Using FLEUR MaX-R8.1 with LDA, we calculated the band gaps of 9 crystals of space group P-6m2, and the results are collected in the table. Prior to these calculations, r2SCAN+rVV10 was used to relax the structures. Unlike the other columns, the mean atomic mass comes directly from the formula, not from calculation.

```
crystal   mean atomic mass (u)  band gap (eV)
TiMoTe4                    109           0.00
MoSnTe4                    121           0.00
Ga2SeS                      63           0.97
SnPbSeS                    109           0.32
SiC                         20           1.77
NbMoTe4                    117           0.00
PtMoTe4                    134           0.00
MoTe2                      117           0.81
ScPbPBr2                    89           1.01
```

Averaged over the 5 crystals that contain molybdenum, the band gap is 0.16 eV. For the rest, it is 1.02 eV. In general, a larger band gap goes with a lower mean atomic mass in this table. Consider MoTe2 and TiMoTe4. Although the band gap of MoTe2 is larger (0.81 eV against 0.00 eV), its mean atomic mass is higher: 117 u against 109 u.